This table presents the Fermi velocity and density of states near the Fermi level of 20 crystals of two elements. The values were computed with LDA using FLEUR. The mean atomic mass is not a result of the calculations but follows directly from the chemical formula.

| crystal | structure | mean Fermi velocity (×10⁵ m/s) | DOS within 0.2 eV of the Fermi level (states/eV per atom) | mean atomic mass (u) |
|---|---|---|---|---|
| TiRe | Cmmm | 4.796 | 0.94 | 117.04 |
| CdTe | rock salt | 6.088 | 0.45 | 120.00 |
| TiRu | CsCl type | 7.512 | 0.26 | 74.47 |
| CoSi2 | fluorite | 7.735 | 0.33 | 38.37 |
| NbRu | CsCl type | 3.524 | 1.49 | 96.99 |
| CeTe | CsCl type | 1.046 | 4.02 | 133.86 |
| NiPd | R-3m | 2.927 | 1.62 | 82.56 |
| ZnAl | P4/mmm | 13.887 | 0.38 | 46.18 |
| NbN | rock salt | 9.130 | 0.43 | 53.46 |
| NiRu | R-3m | 3.863 | 1.26 | 79.88 |
| HgTe | rock salt | 9.046 | 0.55 | 164.09 |
| NiSi2 | fluorite | 6.663 | 0.29 | 38.29 |
| ZnPt3 | Cu3Au type | 4.619 | 0.82 | 162.66 |
| TiW | Cmmm | 4.336 | 1.30 | 115.85 |
| NbAs | rock salt | 5.535 | 0.84 | 83.91 |
| TiAl3 | I4/mmm | 4.662 | 0.42 | 32.20 |
| Ga2Cu | P4/mmm | 10.762 | 0.25 | 67.66 |
| AlCu | WC type | 8.150 | 0.24 | 45.26 |
| ZnTe | rock salt | 6.926 | 0.49 | 96.49 |
| FeNi3 | Cu3Au type | 2.983 | 0.80 | 57.98 |

As a rule, those crystals whose density of states near the Fermi level is higher have a Fermi velocity that is lower. An exception is HgTe compared with NiSi2. Its density of states near the Fermi level is higher: 0.55 states/eV per atom versus 0.29 states/eV per atom. Its Fermi velocity is higher: 9.046 ×10⁵ m/s versus 6.663 ×10⁵ m/s. The density of states near the Fermi level is highest for CeTe, with 4.02 states/eV per atom, and lowest for AlCu, with 0.24 states/eV per atom. Descending one group, as in ZnTe 0.49 states/eV per atom, CdTe 0.45 states/eV per atom, HgTe 0.55 states/eV per atom, the density of states near the Fermi level neither rises nor falls consistently.